Current results on formation energy and band gap for crystals that contain potassium

In this round I calculated formation energy and band gap for 9 crystals that contain potassium using Quantum ESPRESSO with PBEsol, and I list the values here. As is usual for PBEsol, the calculated band gaps are likely smaller than measured ones.

| crystal | structure | formation energy (eV/atom) | band gap (eV) |
|---|---|---|---|
| KTeCN | Pbcm | −0.1115 | 2.54 |
| KAg3 | Cu3Au type | 0.3437 | 0.00 |
| K2SnCl6 | P4/mnc | −1.5322 | 2.65 |
| KLiWCl6 | F-43m | −1.2298 | 0.00 |
| KTaF6 | P4_2/mcm | −3.3366 | 6.44 |
| KAgWCl6 | F-43m | −0.9067 | 0.00 |
| KGa2In | Heusler | 0.0613 | 0.00 |
| KY3TeSeS3 | P-6 | −1.3309 | 1.04 |
| KGaO2 | R-3m | −1.7796 | 3.32 |

As far as I can see, the band gap tends to run against the formation energy: where the formation energy is higher, the band gap is usually smaller. The trend does not hold for KTeCN and KLiWCl6. Although the formation energy of KTeCN is higher (−0.1115 eV/atom compared with −1.2298 eV/atom), its band gap of 2.54 eV is larger than the 0.00 eV of KLiWCl6. Of the crystals in the table, KAg3 has the highest formation energy (0.3437 eV/atom) and KTaF6 the lowest formation energy (−3.3366 eV/atom).